## Calculated maximum atomic spin moment, Fermi velocity and degree of spin polarisation near the Fermi level of crystals of three elements

In this table you will find 7 crystals of three elements. I computed their maximum atomic spin moment, Fermi velocity and degree of spin polarisation near the Fermi level with WC, running SIESTA 5.4.2. Before these calculations, the structures had been relaxed with another method, namely PBEsol. The column with the mean atomic mass needs no calculation, since the formula already fixes it.

\begin{tabular}{lrrrr}
\hline
crystal & max. spin moment of an atom (μB) & mean atomic mass (u) & mean Fermi velocity (×10⁵ m/s) & degree of spin polarisation (\%) \\
\hline
MnPd2Sb (Heusler) & 4.0 & 97 & 5.7 & 11.60 \\
MnRh2Ge (Heusler) & 3.6 & 83 & 3.9 & 12.58 \\
HfTiN2 (P-6m2) & 0.5 & 64 & 2.9 & 13.93 \\
V2FeRu (P4/mmm) & 1.4 & 65 & 2.3 & 42.65 \\
CoNiPt2 (I-4m2) & 1.8 & 127 & 2.9 & 56.81 \\
CoNi2Cu (R3m) & 1.6 & 60 & 3.0 & 64.63 \\
MnCo2Si (Heusler) & 2.9 & 50 & 5.1 & 98.93 \\
\hline
\end{tabular}

Broadly, I see maximum atomic spin moment and Fermi velocity rising and falling together here, in the sense that a larger maximum atomic spin moment tends to come with a higher Fermi velocity. Not every pair fits. For MnRh2Ge and MnCo2Si the maximum atomic spin moment is 3.6 μB and 2.9 μB, the Fermi velocity 3.9 ×10⁵ m/s and 5.1 ×10⁵ m/s, so MnRh2Ge has the lower Fermi velocity in spite of its larger maximum atomic spin moment. The 3 crystals that contain manganese have a mean maximum atomic spin moment of 3.5 μB, the others one of 1.3 μB.